Elastic constant C13, bulk modulus and Poisson's ratio of crystals that contain gallium

For 9 crystals that contain gallium, the elastic constant C13, bulk modulus and Poisson's ratio were calculated with SevenNet-0 using SevenNet. The results are given in the table. Mean atomic masses were computed from the formula of each crystal and are not results of the calculations.

```
crystal           C13 (GPa)  bulk modulus (GPa)  mean atomic mass (u)  Poisson's ratio
AlGa2P3 (P3m1)         51.5               74.87                  43.2             0.33
Ga2GeS (I-42d)         34.5               41.92                  61.0             0.41
Ga5SbP2N2 (R3m)        45.9               60.48                  56.0             0.38
Sc3GaN4 (P4/mmm)      142.0              225.68                  32.6             0.27
Ga5SbAs2P2 (R3m)       37.5               58.08                  68.2             0.31
Ga5InAs6 (R3)          33.2               54.15                  76.1             0.30
AlGaInN3 (P3m1)        89.3              162.87                  42.3             0.30
Al3GaH12 (R-3m)         9.4               26.02                  10.2             0.19
Zr6Ga2Pt (P-62m)       89.3              101.24                  98.0             0.46
```

The bulk modulus tends to increase with the elastic constant C13: crystals whose elastic constant C13 is higher mostly have a higher bulk modulus. One deviation concerns Ga2GeS and Ga5InAs6: with 34.5 GPa against 33.2 GPa, Ga2GeS has the higher elastic constant C13, yet its bulk modulus, 41.92 GPa, is lower than the 54.15 GPa of Ga5InAs6. The highest elastic constant C13 in the table is found for Sc3GaN4, with 142.0 GPa. The lowest elastic constant C13 is that of Al3GaH12, with 9.4 GPa. The 3 crystals that contain nitrogen have a mean elastic constant C13 of 92.4 GPa, compared with 42.6 GPa for the others.